Computed values of density of states near the Fermi level, Fermi velocity and lattice parameter a for crystals of the NiAs type

This table records the density of states near the Fermi level, Fermi velocity and lattice parameter a calculated for 7 crystals of the NiAs type. VASP was used with PBEsol throughout.

```
crystal  DOS within 0.2 eV of the Fermi level (states/eV per atom)  mean Fermi velocity (×10⁵ m/s)  a (Å)
ZrS                                                            0.4                            4.03  3.356
NiP                                                            0.4                            5.92  3.407
MoS                                                            0.9                            4.38  3.023
MnN                                                            0.9                            2.15  2.742
CdAu                                                           0.3                           11.26  4.308
CoB                                                            0.2                            5.31  3.129
AlP                                                            0.2                            5.83  3.570
```

No crystal in the table had a lattice parameter a above that of CdAu, which was 4.308 Å, or below that of MnN, which was 2.742 Å. In most cases, a higher Fermi velocity went with a larger lattice parameter a. The tendency did not hold for NiP and AlP. NiP had a Fermi velocity of 5.92 ×10⁵ m/s and a lattice parameter a of 3.407 Å, while AlP had 5.83 ×10⁵ m/s and 3.570 Å, so the higher Fermi velocity came with the smaller lattice parameter a.